The maximum zone-centre phonon frequency without LO shift, elastic constant C11 and longitudinal speed of sound of selected crystals that contain nitrogen, as calculated

The table below collects the maximum zone-centre phonon frequency without LO shift, elastic constant C11 and longitudinal speed of sound for 16 crystals that contain nitrogen. Every value comes from a PET-MAD-S 1.6 calculation carried out in UPET.

```
crystal           max. phonon at Γ, no LO shift (cm⁻¹)  C11 (GPa)  longitudinal speed of sound (km/s)
La3ScN (Pm-3m)                                   208.4       78.0                                3.66
LiCSN (P6_3mc)                                  2136.3       17.9                                4.29
Li4IN (R-3m)                                     660.2       69.4                                4.76
Sn3N4 (P6_3/m)                                   756.0      150.7                                5.23
Hf4TiC2N3 (R3m)                                  660.7      429.7                                6.07
GaIn4N5 (R-3m)                                   579.4      330.5                                6.16
TaAlCN (P3m1)                                    772.2      330.7                                6.45
ZrTaN2 (P-6m2)                                   696.3      485.1                                6.57
YSc2In3N6 (P3m1)                                 628.9      353.8                                6.96
Zr2MoCN2 (P3m1)                                  640.6      409.7                                7.35
HfGe5N8 (R-3m)                                   876.5      463.3                                7.61
Al5GaP2N4 (P3m1)                                 758.8      233.2                                8.56
Sc3AlInN5 (R3m)                                  726.2      412.7                                8.63
Ti4CN2 (I4/mmm)                                  703.8      428.1                                8.81
Sc4GaN5 (R-3m)                                   693.8      427.5                                9.00
Al3PN2 (P3m1)                                    750.4      238.1                                9.15
```

The maximum zone-centre phonon frequency without LO shift ranges from 208.4 cm⁻¹ for La3ScN up to 2136.3 cm⁻¹ for LiCSN. No clear trend connects the longitudinal speed of sound with the maximum zone-centre phonon frequency without LO shift here.